## Density of states near the Fermi level, distance to the site's neighbours and change in volume per atom for a set of point defects in crystals that contain sodium

All values in the table below are results of calculations with PBEsol in VASP 6.6.1. They give the density of states near the Fermi level, distance to the site's neighbours and change in volume per atom of 8 point defects in crystals that contain sodium.

```
crystal     crystal structure                      defect  DOS within 0.4 eV of the Fermi level (states/eV per atom)  mean distance to neighbours (Å)  change in volume (%)
NaSn5                 P-42_1m  Sb-doped, cell of 24 atoms                                                       0.26                             3.35                -0.146
Na2Ti2Sb2O             I4/mmm                      25% Mg                                                       0.51                             2.95                -3.159
Na3Hg                  I4/mmm  Lu-doped, cell of 32 atoms                                                       0.47                             3.23                -0.793
NaZnH3       cubic perovskite  Cd-doped, cell of 40 atoms                                                       0.11                             2.61                 0.798
NaPb3              Cu3Au type                    16.7% In                                                       0.44                             3.41                -2.056
Na3N                   P6/mmm                       25% O                                                       0.13                             2.51                -0.674
NaZnSb                 P4/nmm  Ga-doped, cell of 24 atoms                                                       0.12                             2.77                 1.612
NaFe4Sb12                Im-3                      25% Ni                                                       0.62                             2.56                -0.311
```

With respect to the change in volume per atom, the extremes are Ga-doped NaZnSb at 1.612 % and Na2Ti2Sb2O with 25% Mg at -3.159 %. A larger change in volume per atom goes, as a rule, with a lower density of states near the Fermi level. The tendency does not hold for NaFe4Sb12 with 25% Ni and NaPb3 with 16.7% In. With a change in volume per atom of -0.311 %, NaFe4Sb12 with 25% Ni exceeds NaPb3 with 16.7% In (-2.056 %), but the density of states near the Fermi level of NaFe4Sb12 with 25% Ni, 0.62 states/eV per atom, is higher than that of NaPb3 with 16.7% In, 0.44 states/eV per atom.